**Crystals of space group C222: effective electron mass and volume per atom**

The following table reports calculated effective electron mass and volume per atom for 9 crystals of space group C222. The calculations were made with PBE, and VASP was used throughout.

| crystal | electron mass (mₑ) | volume per atom (Å³) |
|---|---|---|
| Mg6Te4SeS | 0.20 | 30.94 |
| AlGa2As3 | 0.04 | 23.68 |
| Ge2CO6 | 0.47 | 13.41 |
| Zn5Te2SeS2 | 0.10 | 24.37 |
| Si2SnO6 | 0.63 | 16.56 |
| Hf2SiGeO8 | 0.59 | 12.04 |
| Ti3Pt3SiGe2 | 0.58 | 17.62 |
| RbKMg4As2S2 | 0.16 | 30.55 |
| HfSi2O6 | 0.58 | 17.23 |

- The effective electron mass generally decreases as the volume per atom increases. Where the volume per atom is larger, the effective electron mass is for the most part smaller.
- Compare Mg6Te4SeS and AlGa2As3: the volume per atom is larger for Mg6Te4SeS (30.94 Å³ against 23.68 Å³), whereas the effective electron mass of Mg6Te4SeS is larger (0.20 mₑ against 0.04 mₑ). This does not follow the tendency.
- The largest volume per atom in the table belongs to Mg6Te4SeS (30.94 Å³). The smallest is that of Hf2SiGeO8 (12.04 Å³).